# A table of density and elastic constant C12 for crystals of space group Fm-3m that contain gold

The values in the table are the density and elastic constant C12 of 7 crystals of space group Fm-3m that contain gold, each calculated with PBEsol in the unnamed code.

| crystal | density (g/cm³) | C12 (GPa) |
|---|---|---|
| Ca6AuSiN2 | 3.8 | 33 |
| Li3Au | 6.0 | 36 |
| Ag3Au | 12.8 | 132 |
| Cu7Au | 11.0 | 147 |
| CuAu7 | 18.2 | 162 |
| Ni7Au | 11.2 | 182 |
| AuPt7 | 21.3 | 245 |

- The density ranged from 3.8 g/cm³ for Ca6AuSiN2 to 21.3 g/cm³ for AuPt7.
- Crystals with a higher elastic constant C12 mostly had a higher density as well.
- Not every pair followed this tendency. Cu7Au had the higher elastic constant C12 (147 GPa against 132 GPa for Ag3Au), yet its density was lower: 11.0 g/cm³ against 12.8 g/cm³.